Below are 16 crystals that contain cadmium. Their volume per atom and density were calculated using PBEsol as implemented in VASP. The mean atomic mass column is derived from the formula and is not a result of the runs. These calculations say nothing about whether every crystal here can be made, and some are known only on paper.

\begin{tabular}{lrrr}
\hline
crystal & volume per atom (Å³) & density (g/cm³) & mean atomic mass (u) \\
\hline
CdPb4Te5 (C2/m) & 32.089 & 8.172 & 157.92 \\
CdPb3Te4 (Pm-3m) & 31.851 & 8.110 & 155.55 \\
CdHg3Te2Se2 (Pm) & 31.615 & 7.402 & 140.92 \\
LaCd4 (I4/mmm) & 24.651 & 7.929 & 117.71 \\
CdAg (WC type) & 18.223 & 10.037 & 110.14 \\
ZnCdCuTe3 (Imm2) & 28.521 & 6.056 & 104.02 \\
CsCd4As3 (R-3m) & 27.376 & 6.121 & 100.91 \\
In2CdSe4 (P-42m) & 28.281 & 5.519 & 93.99 \\
Lu2CdS4 (spinel) & 23.466 & 5.970 & 84.37 \\
Zn2Cd2TeSe2S (R3m) & 25.829 & 5.410 & 84.15 \\
Cd5TeS4 (R3m) & 26.510 & 5.123 & 81.79 \\
Cd2Os2O7 (Fd-3m) & 12.012 & 9.014 & 65.21 \\
Zn3Cd3SeS5 (Cm) & 22.479 & 4.756 & 64.39 \\
Zn6Cd2TeSeS6 (Pm) & 22.023 & 4.788 & 63.50 \\
Mg2Zn5CdO8 (Pm) & 12.344 & 5.178 & 38.49 \\
Ca3CdO4 (Cmmm) & 13.417 & 4.589 & 37.08 \\
\hline
\end{tabular}

In most cases a crystal with a larger volume per atom also has a higher mean atomic mass. The tendency does not hold for Cd5TeS4 against CdAg: the volume per atom is larger for Cd5TeS4 (26.510 Å³ against 18.223 Å³), whereas its mean atomic mass is lower (81.79 u against 110.14 u). The mean volume per atom is 12.591 Å³ for the 3 crystals that contain oxygen and 26.378 Å³ for the others.